Crystals of three elements, calculated density and transverse speed of sound

The following table contains calculated values of the density and transverse speed of sound for 10 crystals of three elements. The calculations were carried out in UPET with PET-MAD-S 1.6. The mean atomic mass in the table is not a result of the calculations but follows from the formula.

| crystal | density (g/cm³) | transverse speed of sound (km/s) | mean atomic mass (u) |
|---|---|---|---|
| Al2SbAs (R3m) | 3.976 | 2.83 | 62.7 |
| Mg5TeS4 (R3m) | 2.547 | 2.76 | 37.7 |
| KSn2As2 (R-3m) | 5.032 | 1.90 | 85.3 |
| LiSbS2 (R-3m) | 3.931 | 2.66 | 48.2 |
| Nb2VSn (Ama2) | 8.434 | 2.44 | 88.9 |
| MgHgSe2 (P-4m2) | 5.677 | 1.66 | 95.7 |
| Cd6SeS5 (P3m1) | 4.883 | 1.74 | 76.1 |
| Lu2ScTl9 (P-3m1) | 12.206 | 0.96 | 186.2 |
| Ga3SbAs2 (P3m1) | 5.362 | 2.61 | 80.1 |
| Mg3Zn5Te8 (Pm) | 4.855 | 1.95 | 88.8 |

As a rule, the crystals with the higher mean atomic mass are those with the lower transverse speed of sound. This does not hold for Nb2VSn and Cd6SeS5. The mean atomic mass of Nb2VSn is higher (88.9 u against 76.1 u), but its transverse speed of sound is higher (2.44 km/s against 1.74 km/s). The mean transverse speed of sound is 2.70 km/s among the 3 crystals that contain antimony and 1.92 km/s among those that do not. The transverse speed of sound ranges from 0.96 km/s for Lu2ScTl9 to 2.83 km/s for Al2SbAs.